**Crystals that contain aluminium: bulk modulus and mean nearest-neighbour distance**

The table lists the bulk modulus and mean nearest-neighbour distance of 13 crystals that contain aluminium, calculated with SevenNet-l3i5 in SevenNet.

```
crystal        structure  bulk modulus (GPa)  mean nearest-neighbour distance (Å)
Al8CoCuRh2Ru4       Cmmm               189.0                                 2.57
Al4Co3Pt          P4/mmm               183.2                                 2.48
V6AlP               Pm-3               177.6                                 2.39
Al4CoIr2            R-3m               176.2                                 2.54
Zn2Al2O5        P6_3/mmc               174.0                                 1.94
AlGaCu2O4          P-31m               158.3                                 1.90
Al5Cu3Ru2         P4/mmm               142.2                                 2.55
Al2CuIr             Cmmm               137.0                                 2.56
Li2AlGaO4           C2/m               135.4                                 2.00
AlCuSb4O12          P2/m               132.9                                 2.02
Al3Co           P4_2/mnm               115.2                                 2.35
Al4Co               R-3m                98.1                                 2.58
Al3As2P            I-4m2                74.8                                 2.43
```

At 189.0 GPa, the bulk modulus of Al8CoCuRh2Ru4 is the highest in the set. That of Al3As2P, 74.8 GPa, is the lowest. In these data, the mean nearest-neighbour distance gives no clear indication of the bulk modulus. Al8CoCuRh2Ru4 and Al2CuIr match closely in mean nearest-neighbour distance (2.57 Å, 2.56 Å) but not in bulk modulus (189.0 GPa, 137.0 GPa).